Calculated outward shift of the neighbours and maximum shift of a host atom of point defects in crystals that contain aluminium

Calculations with r2SCAN in the unnamed code gave the outward shift of the neighbours and maximum shift of a host atom shown here for 10 point defects in crystals that contain aluminium.

<table>
<tr><th>crystal</th><th>crystal structure</th><th>defect</th><th>mean outward shift of neighbours (Å)</th><th>max. shift of a host atom (Å)</th></tr>
<tr><td>Sc2AlGaN4</td><td>I-4</td><td>Al vacancy, cell of 31 atoms</td><td>0.477</td><td>0.484</td></tr>
<tr><td>AlIn2AsP2</td><td>Cm</td><td>In-on-Al antisite, cell of 36 atoms</td><td>0.144</td><td>0.152</td></tr>
<tr><td>Li3AlGa2O6</td><td>Cm</td><td>O vacancy (site 2 of 4), cell of 35 atoms</td><td>0.100</td><td>0.358</td></tr>
<tr><td>TaNb3Al12</td><td>P2/m</td><td>Nb-on-Al antisite (site 6 of 6), cell of 32 atoms</td><td>0.028</td><td>0.075</td></tr>
<tr><td>Mg2Al3GaO8</td><td>Cm</td><td>O vacancy (site 6 of 6), cell of 55 atoms</td><td>0.004</td><td>0.086</td></tr>
<tr><td>TiNbAl12W2</td><td>Pmmm</td><td>Al vacancy (site 1 of 6), cell of 31 atoms</td><td>−0.039</td><td>0.085</td></tr>
<tr><td>GaAlAs2</td><td>P3m1</td><td>Al vacancy (site 2 of 3), cell of 47 atoms</td><td>−0.042</td><td>0.064</td></tr>
<tr><td>AlInIr6</td><td>P4/mmm</td><td>In vacancy, cell of 31 atoms</td><td>−0.099</td><td>0.130</td></tr>
<tr><td>AlGaInSb3</td><td>Cm</td><td>Sb vacancy (next to 1 Al, 1 Ga and 2 In), cell of 35 atoms</td><td>−0.226</td><td>0.679</td></tr>
<tr><td>AlIn6Sb7</td><td>R3</td><td>Sb vacancy (site 3 of 3), cell of 41 atoms</td><td>−0.272</td><td>0.545</td></tr>
</table>

The data give no consistent trend of maximum shift of a host atom with outward shift of the neighbours. The maximum shift of a host atom is largest for the Sb vacancy in AlGaInSb3 (0.679 Å) and smallest for the Al vacancy in GaAlAs2 (0.064 Å).